Here are 8 crystals that contain tungsten, each with its density and mean nearest-neighbour distance. None of these numbers is measured. They come from PET-OMAD-S calculations that I ran in UPET 0.3.1.

| crystal | density (g/cm³) | mean nearest-neighbour distance (Å) |
|---|---|---|
| WMoO6 (Amm2) | 5.570 | 1.79 |
| WMoO6 (P2_1/c) | 5.865 | 1.90 |
| Hf3Ti2WN6 (C2/m) | 11.850 | 2.16 |
| CrWMoTeS12 (P4) | 3.421 | 2.17 |
| ZrW5N6 (P-31m) | 14.750 | 2.18 |
| Nb6WAs5C2 (P3m1) | 8.953 | 2.46 |
| W4Mo (I4/m) | 17.663 | 2.73 |
| NbW (Cmme) | 13.876 | 2.74 |

I see a general tendency for the density to be higher when the mean nearest-neighbour distance is larger. It is a tendency, not a law. The rule does not hold for CrWMoTeS12 compared with WMoO6 (P2_1/c). Its mean nearest-neighbour distance is larger (2.17 Å versus 1.90 Å), but its density is lower (3.421 g/cm³ versus 5.865 g/cm³). If I sort the table by mean nearest-neighbour distance, NbW comes out on top at 2.74 Å and WMoO6 (Amm2) at the bottom at 1.79 Å. Nearly equal mean nearest-neighbour distances need not mean similar densities. Hf3Ti2WN6 has 2.16 Å and 11.850 g/cm³, CrWMoTeS12 has 2.17 Å and 3.421 g/cm³.